### Computed Fermi velocity and density of states near the Fermi level: crystals that contain iridium

For 16 crystals that contain iridium, Fermi velocity and density of states near the Fermi level were calculated with PBE in GPAW 26.7.0 and are tabulated below. All crystal structures had been relaxed with PBEsol before these calculations. The mean atomic mass is not a calculated result but follows from the formula.

| crystal | structure | mean Fermi velocity (×10⁵ m/s) | DOS within 0.2 eV of the Fermi level (states/eV per atom) | mean atomic mass (u) |
|---|---|---|---|---|
| CuIr | P-3m1 | 4.22 | 0.8 | 127.88 |
| TaCo2Ir | P4/mmm | 3.20 | 0.8 | 122.76 |
| Co2Ir | CdI2 type | 3.20 | 1.3 | 103.36 |
| Al2CuIr | P4/mmm | 7.15 | 0.3 | 77.43 |
| Li2GaIr | F-43m | 8.41 | 0.3 | 68.96 |
| Ir2SiGe | P4/mmm | 5.90 | 0.5 | 121.29 |
| AgIrRu2 | C2/m | 3.00 | 1.3 | 125.56 |
| Co2AgIr | P4/mmm | 3.40 | 1.1 | 104.49 |
| Co2IrMo | P4/mmm | 2.88 | 0.9 | 101.51 |
| AlCo2Ir | P4/mmm | 2.59 | 1.2 | 84.27 |
| MnIrSb | half-Heusler | 4.35 | 0.4 | 122.97 |
| Cu2AgIr | C2/m | 4.02 | 0.7 | 106.80 |
| NbAl2Ir | I-4m2 | 3.28 | 0.6 | 84.77 |
| NiIrRu | I4mm | 3.62 | 1.3 | 117.33 |
| Ir3Mo | Cu3Au type | 4.66 | 0.8 | 168.15 |
| Al2CoIr | Heusler | 3.46 | 0.4 | 76.28 |

- The highest Fermi velocity belongs to Li2GaIr (8.41 ×10⁵ m/s), the lowest to AlCo2Ir (2.59 ×10⁵ m/s).
- A higher Fermi velocity mostly goes with a lower density of states near the Fermi level.
- An exception: Ir3Mo has the higher Fermi velocity (4.66 ×10⁵ m/s against 3.46 ×10⁵ m/s for Al2CoIr) but a higher density of states near the Fermi level (0.8 states/eV per atom against 0.4 states/eV per atom).
- Co2AgIr and Al2CoIr have nearly the same Fermi velocity (3.40 ×10⁵ m/s, 3.46 ×10⁵ m/s) but clearly different densities of states near the Fermi level (1.1 states/eV per atom, 0.4 states/eV per atom).
- Mean Fermi velocity: 3.12 ×10⁵ m/s for the 6 crystals that contain cobalt, 4.86 ×10⁵ m/s for the others.